### Table of band gap, lattice parameter a and formation energy for crystals of space group P4_2/mnm that contain sulfur

Here are 7 crystals of space group P4_2/mnm that contain sulfur with their band gap, lattice parameter a and formation energy. The values come from r2SCAN calculations run in VASP 6.6.1.

\begin{tabular}{lrrr}
\hline
crystal & band gap (eV) & a (Å) & formation energy (eV/atom) \\
\hline
MgS & 4.080 & 6.809 & -1.63 \\
BeS & 3.764 & 5.913 & -1.17 \\
ZnS & 2.864 & 6.543 & -0.93 \\
CdS & 1.710 & 7.134 & -0.76 \\
WS2 & 0.000 & 5.837 & -0.47 \\
HgS & 0.000 & 7.212 & -0.16 \\
Fe2TeS6 & 0.000 & 5.698 & -0.06 \\
\hline
\end{tabular}

The series ZnS 2.864 eV, CdS 1.710 eV, HgS 0.000 eV swaps one element for the next one down the group, and the band gap drops every time. There is a rough inverse trend. A larger band gap usually comes with a lower formation energy.